**The density and volume per atom of crystals that contain sulfur**

Using VASP and PBE, we calculated the density and volume per atom for 12 crystals that contain sulfur, and the table shows the results. Unlike the other properties, the mean atomic mass needs no calculation beyond simple arithmetic, since it comes straight from the formula. Calculated with PBE, crystals usually end up a bit larger than measured, and so a bit less dense.

```
crystal              mean atomic mass (u)  density (g/cm³)  volume per atom (Å³)
PdS (P4_2/m)                        69.24             6.54                 17.59
Pt2S (antifluorite)                140.74            13.91                 16.80
Sn2PbS3 (Cm)                        90.13             5.72                 26.16
BeS (P6_3/mmc)                      20.54             1.92                 17.72
Hf2SeS3 (P-4m2)                     88.69             6.16                 23.92
Ca3S (P-6m2)                        38.07             1.91                 33.19
Sb5S2 (C2/m)                        96.13             5.40                 29.57
Zn3Se2S (P2_1)                      64.36             4.77                 22.40
MgS3 (P-6m2)                        30.12             2.35                 21.28
In2GeS2 (I4/mmm)                    73.28             5.07                 24.01
Bi3S2 (R-3m)                       138.21             7.46                 30.78
PbS (wurtzite)                     119.63             5.99                 33.17
```

Knowing the mean atomic mass of a crystal here tells you little about its volume per atom. Of all the crystals here, Ca3S has the largest volume per atom (33.19 Å³) and Pt2S the smallest (16.80 Å³). Take Pt2S and Bi3S2. Their mean atomic masses are almost equal, at 140.74 u and 138.21 u, while their volumes per atom, at 16.80 Å³ and 30.78 Å³, are clearly different.